**Calculated Drude plasma energy and volume per atom for crystals of two elements**

Calculated with LAK in VASP 6.6.1: Drude plasma energy and volume per atom of 9 crystals of two elements.

| crystal | Drude plasma energy (eV) | volume per atom (Å³) |
|---|---|---|
| MoC (WC type) | 3.935 | 10.59 |
| TiH2 (I4/mmm) | 3.193 | 7.29 |
| WC (WC type) | 2.725 | 10.52 |
| PtRu (WC type) | 6.419 | 15.06 |
| VW (CsCl type) | 7.453 | 14.85 |
| TiAl (P4/mmm) | 4.969 | 16.45 |
| AlCu (CsCl type) | 7.079 | 13.30 |
| LiAs (P4/mmm) | 9.191 | 16.38 |
| OsSi (CsCl type) | 6.115 | 12.78 |

Mostly, the Drude plasma energy is higher in crystals whose volume per atom is larger. Against the trend, TiAl has a larger volume per atom than VW, 16.45 Å³ against 14.85 Å³, and a Drude plasma energy that is lower, 4.969 eV against 7.453 eV. Compare TiAl (volume per atom 16.45 Å³, Drude plasma energy 4.969 eV) with LiAs (volume per atom 16.38 Å³, Drude plasma energy 9.191 eV). Close in the first, clearly apart in the second.